### Results for point defects in crystals that contain oxygen: maximum gap near the Fermi level and maximum atomic spin moment

Below are the maximum gap near the Fermi level and maximum atomic spin moment for 8 point defects in crystals that contain oxygen. I obtained every value from MS-B86bl calculations run in VASP. The starting point was a set of structures relaxed earlier with r2SCAN.

| crystal | crystal structure | defect | max. gap near the Fermi level (eV) | max. spin moment of an atom (μB) |
|---|---|---|---|---|
| SiO2 | I-42d | Bi-doped, cell of 48 atoms | 4.1 | 0.171 |
| SrWO4 | I4_1/a | Lu-doped, cell of 24 atoms | 3.8 | 0.539 |
| Mg2GeO4 | spinel | B-doped, cell of 56 atoms | 3.4 | 0.183 |
| Sr3GeO5 | P-43m | Al-doped, cell of 36 atoms | 3.2 | 0.187 |
| LiNbO3 | R3c | 25% Si | 3.1 | 1.004 |
| Sr4SnO6 | R-3c | Sb-doped, cell of 44 atoms | 2.7 | 0.225 |
| TaInO4 | P2/c | Re-doped, cell of 24 atoms | 2.2 | 1.526 |
| ScVO4 | I4_1/a | Cd-doped, cell of 24 atoms | 1.5 | 0.614 |

- I find the largest maximum gap near the Fermi level for Bi-doped SiO2, at 4.1 eV, and the smallest maximum gap near the Fermi level for Cd-doped ScVO4, at 1.5 eV.
- As far as I can see, the maximum atomic spin moment tends to run against the maximum gap near the Fermi level: where the maximum gap near the Fermi level is larger, the maximum atomic spin moment is usually smaller.
- The trend does not hold for Lu-doped SrWO4 and Al-doped Sr3GeO5. Although the maximum gap near the Fermi level of Lu-doped SrWO4 is larger (3.8 eV compared with 3.2 eV), its maximum atomic spin moment of 0.539 μB is larger than the 0.187 μB of Al-doped Sr3GeO5.